Films with (110) faces compared by density of states near the Fermi level and maximum atomic spin moment

The table below lists the density of states near the Fermi level and maximum atomic spin moment of 6 films with (110) faces. I calculated all values with PBEsol in FLEUR. The atomic positions and cells had been relaxed with PBE before I ran these calculations.

| crystal | crystal structure | film | DOS within 0.2 eV of the Fermi level (states/eV per atom) | max. spin moment of an atom (μB) |
|---|---|---|---|---|
| Al2CoCu(110) | P4/mmm | 12.2 Å | 0.5 | 0.5 |
| Nb3V2(110) | – | 12 Å, V at the surface | 1.4 | 1.1 |
| Co(110) | fcc | 6.2 Å | 1.2 | 1.9 |
| AlFe(110) | CsCl type | 10.2 Å | 1.0 | 2.0 |
| CoPt(110) | P4/mmm | 11.4 Å | 1.3 | 2.1 |
| Fe(110) | bcc | 8.0 Å | 1.2 | 2.6 |

If I sort the table by density of states near the Fermi level, Nb3V2(110) comes out on top at 1.4 states/eV per atom and Al2CoCu(110) at the bottom at 0.5 states/eV per atom. There is no obvious pattern connecting the maximum atomic spin moment with the density of states near the Fermi level in this set.